### Calculated defect formation energy and maximum shift of a host atom of point defects in crystals that contain gallium

Calculations with SevenNet-0+D3(BJ), carried out in SevenNet, yielded the defect formation energy and maximum shift of a host atom of the 10 point defects in crystals that contain gallium shown in the table.

| crystal | crystal structure | defect | defect formation energy (eV) | max. shift of a host atom (Å) |
|---|---|---|---|---|
| GaInSb2 | P3m1 | Ga interstitial, cell of 37 atoms | 1.006 | 2.7 |
| Mg3AlGaO6 | R3m | Al interstitial, cell of 45 atoms | 1.608 | 1.3 |
| AlGaSbAs | R3m | As interstitial, cell of 29 atoms | 1.791 | 1.2 |
| Al5GaAs3P3 | P3m1 | P interstitial, cell of 49 atoms | 2.178 | 1.0 |
| AlGa10InAs2P10 | P1 | As interstitial, cell of 25 atoms | 1.352 | 1.0 |
| GaSe | R3m | Se interstitial, cell of 29 atoms | 0.640 | 1.0 |
| Al5GaP6 | C222 | Al-on-P antisite (next to 3 Al and 1 Ga), cell of 24 atoms | 2.714 | 0.2 |
| Ga3SbAs2 | P3m1 | F interstitial, cell of 37 atoms | -1.972 | 0.1 |
| GaInAs2 | R3m | In-on-Ga antisite, cell of 28 atoms | 0.207 | 0.1 |
| AlGa2N3 | Imm2 | Ga vacancy, cell of 29 atoms | 8.038 | 0.1 |

Within this set, the maximum shift of a host atom gives no clear indication of the defect formation energy. The energies listed are for neutral defects, the atoms being exchanged with the pure elements.